**The maximum gap near the Fermi level and maximum atomic spin moment of point defects in crystals that contain strontium**

The table below gives the maximum gap near the Fermi level and maximum atomic spin moment of 18 point defects in crystals that contain strontium. All values come from HSE06@PBE calculations carried out in GPAW. A relaxation with r2SCAN precedes these calculations and fixes the crystal structures.

| crystal | crystal structure | defect | max. gap near the Fermi level (eV) | max. spin moment of an atom (μB) |
|---|---|---|---|---|
| Ba3SrH6Se12N2 | P-6 | P-doped, cell of 24 atoms | 0.866 | 0.31 |
| SrCa3F8 | Pm-3m | 12.5% O | 4.142 | 0.50 |
| SrWO4 | I4_1/a | P-doped, cell of 24 atoms | 1.831 | 0.26 |
| SrClF | P4/nmm | 12.5% O | 4.406 | 0.45 |
| SrSnO3 | Imma | N-doped, cell of 40 atoms | 2.186 | 0.28 |
| Ba3SrMo4O16 | P1 | Mo vacancy (site 3 of 4), cell of 23 atoms | 2.743 | 0.50 |
| Ba2SrWO6 | R-3 | W-on-Ba antisite, cell of 30 atoms | 2.089 | 1.24 |
| SrMg2N2 | P4mm | C-doped, cell of 40 atoms | 1.351 | 0.18 |
| SrSnB2O6 | R-3 | Bi-doped, cell of 40 atoms | 3.158 | 0.18 |
| SrBrF | P4/nmm | S-doped, cell of 24 atoms | 3.719 | 0.44 |
| Sr2BrN | R-3m | C-doped, cell of 28 atoms | 1.393 | 0.20 |
| SrHBr | P4/nmm | H vacancy, cell of 23 atoms | 3.054 | 0.04 |
| SrF2 | fluorite | In-doped, cell of 24 atoms | 4.779 | 0.34 |
| Sr3P2O8 | R-3m | 3.12% F | 3.053 | 0.28 |
| BaSrO2 | P-6m2 | P-doped, cell of 36 atoms | 1.538 | 0.23 |
| CsSrCl3 | Cmcm | Cl vacancy (4-fold site), cell of 29 atoms | 4.774 | 0.03 |
| BaSr3F8 | Pm-3m | H interstitial, cell of 25 atoms | 5.182 | 0.26 |
| SrHfO3 | Cmcm | 4.17% N | 2.735 | 0.25 |

Among these crystals, the W-on-Ba antisite in Ba2SrWO6 has the largest maximum atomic spin moment, 1.24 μB, and the Cl vacancy in CsSrCl3 the smallest, 0.03 μB. Across the table, the maximum gap near the Fermi level and the maximum atomic spin moment vary without a recognizable pattern. Averaged over the 5 crystals that contain barium, the maximum atomic spin moment is 0.51 μB. For the rest of the table it is 0.26 μB.